For 11 crystals of space group P-42m, the Debye temperature, effective hole mass and lattice parameter c given here come from PBEsol calculations run in VASP 6.6.1.

| crystal | elastic Debye temperature (K) | hole mass (mₑ) | c (Å) |
|---|---|---|---|
| Zn2CdHgTe4 | 179.07 | 0.1 | 6.33 |
| Ag2HgI4 | 101.62 | 0.4 | 6.28 |
| Li2HgI4 | 105.01 | 0.6 | 6.19 |
| Al4Bi2SbAs | 247.97 | 0.1 | 6.14 |
| Cd4TeSe2S | 181.67 | 0.2 | 6.13 |
| Al4SbAsP2 | 398.65 | 0.3 | 5.70 |
| Zn4TeSe2S | 272.65 | 0.2 | 5.68 |
| Zn4TeSeS2 | 286.27 | 0.2 | 5.61 |
| Y2ScGaN4 | 353.82 | 1.4 | 4.81 |
| Al2GaInN4 | 616.76 | 0.5 | 4.55 |
| ScGaB2N4 | 690.37 | 1.2 | 4.46 |

Among these crystals, the highest Debye temperature belongs to ScGaB2N4 and the lowest Debye temperature to Ag2HgI4. Crystals with a larger lattice parameter c mostly have a lower Debye temperature, though not without exception. Compare Al4SbAsP2 with Zn4TeSeS2: the lattice parameter c is 5.70 Å against 5.61 Å, while the Debye temperature is 398.65 K against 286.27 K, so the Debye temperature of Al4SbAsP2 is higher despite its larger lattice parameter c. The mean Debye temperature is 553.65 K for the 3 crystals that contain gallium and 221.61 K for all others.